# Calculated mean nearest-neighbour distance and density for crystals of space group P-4m2 that contain sulfur

For 15 crystals of space group P-4m2 that contain sulfur, the table gives the mean nearest-neighbour distance and density as calculated with MACE-MPA-0+D3(BJ) using MACE. The mean atomic mass is derived from the formula alone.

| crystal | mean atomic mass (u) | mean nearest-neighbour distance (Å) | density (g/cm³) |
|---|---|---|---|
| Bi2SBr2O | 104.3 | 2.824 | 7.4 |
| Bi2SI2O | 120.0 | 2.878 | 7.3 |
| CdHgS2 | 94.3 | 2.550 | 6.1 |
| Hf3TiS8 | 70.0 | 2.483 | 6.0 |
| Cd2TeS | 96.1 | 2.634 | 5.4 |
| Zn2TeS | 72.6 | 2.440 | 5.1 |
| InAgS2 | 71.7 | 2.503 | 4.9 |
| Zr3HfS8 | 59.1 | 2.536 | 4.8 |
| CuInS2 | 60.6 | 2.349 | 4.8 |
| CdZnS2 | 60.5 | 2.393 | 4.5 |
| MgCdS2 | 50.2 | 2.466 | 3.5 |
| LiGaS2 | 35.2 | 2.353 | 3.1 |
| MgZnS2 | 38.5 | 2.376 | 3.1 |
| Mg2SeS | 39.9 | 2.487 | 2.7 |
| LiAlS2 | 24.5 | 2.320 | 2.1 |

A larger mean nearest-neighbour distance mostly goes with a higher mean atomic mass. Zr3HfS8 runs against this: its mean nearest-neighbour distance is larger than that of Zn2TeS (2.536 Å against 2.440 Å), yet its mean atomic mass is lower (59.1 u against 72.6 u). The mean nearest-neighbour distance ranges from 2.320 Å for LiAlS2 to 2.878 Å for Bi2SI2O.